## Films that contain lithium: electron affinity and band gap

For 12 films that contain lithium, the electron affinity and band gap were calculated in GPAW 26.7.0 at the r2SCAN level and are listed in the table. Structure relaxation was done earlier, with PBE.

```
crystal           crystal structure                    film  electron affinity (eV)  band gap (eV)
LiBC5(010)                     Amm2                  11.5 Å                     5.0            0.3
LiGaS2(11-20)                   R3m                   9.0 Å                     4.0            2.2
LiGaAsI(11-20)                  R3m                  12.4 Å                     3.9            1.4
LiCdAs(110)            half-Heusler                   8.9 Å                     3.6            0.9
Li2Zn2AsP(11-20)                R3m                   6.2 Å                     3.4            1.0
LiBC(11-20)                P6_3/mmc                   5.5 Å                     3.3            1.0
Li4CdP2(11-20)                 R-3m                   8.7 Å                     3.1            1.3
LiBeAs(100)                       –  9 Å, Li at the surface                     3.0            1.4
Li3P(11-20)                P6_3/mmc                   8.5 Å                     2.8            1.3
LiAgSi4N6(110)                    –  9 Å, Ag at the surface                     2.5            2.3
Li2ZrO3(010)                   C2/c                  13.6 Å                     2.2            3.4
Li2O(111)              antifluorite                  13.4 Å                     0.7            3.4
```

Sorting by electron affinity roughly reverses the order by band gap: a larger electron affinity mostly goes with a smaller band gap. LiGaS2(11-20) goes against this tendency. Its electron affinity is larger than that of LiBC(11-20) (4.0 eV against 3.3 eV), yet its band gap is larger (2.2 eV against 1.0 eV). LiGaAsI(11-20) and Li2Zn2AsP(11-20) also go against the trend: LiGaAsI(11-20) has the larger electron affinity (3.9 eV against 3.4 eV), yet its band gap is larger than that of Li2Zn2AsP(11-20) (1.4 eV against 1.0 eV).